Formation energy, Fermi velocity, volume per atom and density of states near the Fermi level of crystals of space group Pmmm

Table 1 lists the formation energy, Fermi velocity, volume per atom and density of states near the Fermi level of 9 crystals of space group Pmmm, calculated at the AM05 level with VASP 6.6.1.

| crystal | formation energy (eV/atom) | mean Fermi velocity (×10⁵ m/s) | volume per atom (Å³) | DOS within 0.2 eV of the Fermi level (states/eV per atom) |
|---|---|---|---|---|
| AlNiAgPt | -0.415 | 3.998 | 13.709 | 0.3 |
| AlAgPtRh | -0.400 | 3.510 | 14.518 | 0.8 |
| AlCuAgPt | -0.373 | 7.037 | 14.134 | 0.4 |
| MnNiPdPt | -0.200 | 3.021 | 13.158 | 1.0 |
| Zn2NiCu | -0.183 | 6.706 | 11.908 | 0.4 |
| CuPd3 | -0.040 | 2.391 | 13.794 | 1.4 |
| Ni3Cu | 0.029 | 1.939 | 10.557 | 1.4 |
| CuRh3 | 0.061 | 2.882 | 12.951 | 1.3 |
| HfTi3 | 0.078 | 2.850 | 17.916 | 1.6 |

At 17.916 Å³, the volume per atom of HfTi3 is the largest in the table. That of Ni3Cu, 10.557 Å³, is the smallest. For these crystals, knowing the Fermi velocity gives little indication of the volume per atom.

Averaged over the 4 crystals that contain nickel, the volume per atom is 12.333 Å³. The remaining ones average 14.663 Å³. Similar Fermi velocities do not guarantee similar volumes per atom: CuRh3 and HfTi3 have Fermi velocities of 2.882 ×10⁵ m/s and 2.850 ×10⁵ m/s but volumes per atom of 12.951 Å³ and 17.916 Å³. Not all of these crystals are necessarily accessible, since calculations of this kind do not address whether they can be made, and some exist only on paper.